Calculated effective electron mass and minimum direct gap of crystals that contain tellurium

The table below lists the effective electron mass and minimum direct gap of 6 crystals that contain tellurium, all calculated with MS2 in VASP. Before these calculations, the crystal structures were relaxed with a different method, rev-vdW-DF2.

```
crystal    structure  electron mass (mₑ)  minimum direct gap (eV)
WTe2        P6_3/mmc                0.42                      1.0
SnPbTeS         Amm2                0.14                      0.6
Ge4SnTe4S        R3m                0.28                      0.6
WMoTe4         P-6m2                0.46                      0.9
Sc2TeSe2         R3m                0.45                      1.3
MoTeSe        P6_3mc                0.52                      1.3
```

The largest effective electron mass in this table is that of MoTeSe, 0.52 mₑ, while the smallest is that of SnPbTeS, 0.14 mₑ. In most cases, a crystal whose effective electron mass is larger also has a larger minimum direct gap. Compared with WTe2, WMoTe4 has the larger effective electron mass (0.46 mₑ against 0.42 mₑ), yet its minimum direct gap of 0.9 eV is smaller than the 1.0 eV of WTe2.